For 6 crystals of space group P6/mmm, we calculated the density of states near the Fermi level and Fermi velocity with PBEsol as implemented in PySCF. The calculations used structures that had previously been relaxed with r2SCAN.

| crystal | DOS within 0.2 eV of the Fermi level (states/eV per atom) | mean Fermi velocity (×10⁵ m/s) |
|---|---|---|
| PbSb | 0.6 | 12.94 |
| SnSb | 0.5 | 13.83 |
| SiSb | 0.5 | 13.48 |
| GaSb | 0.5 | 11.52 |
| WSi2 | 0.4 | 7.82 |
| LuB2 | 0.3 | 6.86 |

Crystals with a higher Fermi velocity tend to have a higher density of states near the Fermi level as well. The tendency does not hold for SnSb and PbSb. Although SnSb has a higher Fermi velocity, 13.83 ×10⁵ m/s compared with 12.94 ×10⁵ m/s, its density of states near the Fermi level of 0.5 states/eV per atom is lower than the 0.6 states/eV per atom of PbSb. Across the table, the Fermi velocity spans from 6.86 ×10⁵ m/s for LuB2 up to 13.83 ×10⁵ m/s for SnSb.